Magnesium vacancies, calculated defect formation energy and outward shift of the neighbours

In the table below, 11 magnesium vacancies are listed together with their defect formation energy and outward shift of the neighbours, which were calculated with r2SCAN using the unnamed code.

| crystal | crystal structure | defect | defect formation energy (eV) | mean outward shift of neighbours (Å) |
|---|---|---|---|---|
| Li2Mg | Cmcm | Mg vacancy, cell of 35 atoms | 0.56 | 0.0 |
| Mg2Ga3Ru | R-3m | Mg vacancy, cell of 23 atoms | 1.30 | 0.0 |
| MgAl2Cu | Cmcm | Mg vacancy, cell of 31 atoms | 1.42 | 0.0 |
| LaMgGa | P-62m | Mg vacancy, cell of 26 atoms | 1.48 | 0.0 |
| NaMgAs | P4/nmm | Mg vacancy, cell of 47 atoms | 3.44 | 0.1 |
| MgO | wurtzite | Mg vacancy, cell of 47 atoms | 3.69 | 0.2 |
| Mg3Zn2S5 | I4/mmm | Mg vacancy (site 2 of 2), cell of 49 atoms | 5.43 | 0.1 |
| MgS | rock salt | Mg vacancy, cell of 53 atoms | 6.00 | 0.1 |
| Mg5ZnO6 | Cm | Mg vacancy (site 5 of 5), cell of 35 atoms | 8.76 | 0.2 |
| MgZn2O3 | P6_3mc | Mg vacancy, cell of 47 atoms | 8.76 | 0.2 |
| MgF2 | rutile | Mg vacancy, cell of 23 atoms | 14.00 | 0.2 |

The Mg vacancy in MgF2 is found to have the highest defect formation energy in the table (14.00 eV), while the Mg vacancy in Li2Mg has the lowest (0.56 eV). Crystals with a larger outward shift of the neighbours mostly have a higher defect formation energy as well. This does not hold for the Mg vacancy in MgO and the Mg vacancy in MgS. The outward shift of the neighbours of the Mg vacancy in MgO is larger (0.2 Å against 0.1 Å), but its defect formation energy is lower (3.69 eV against 6.00 eV).

For the defect energies, neutral defects were assumed, and atoms were taken as exchanged with the pure elements.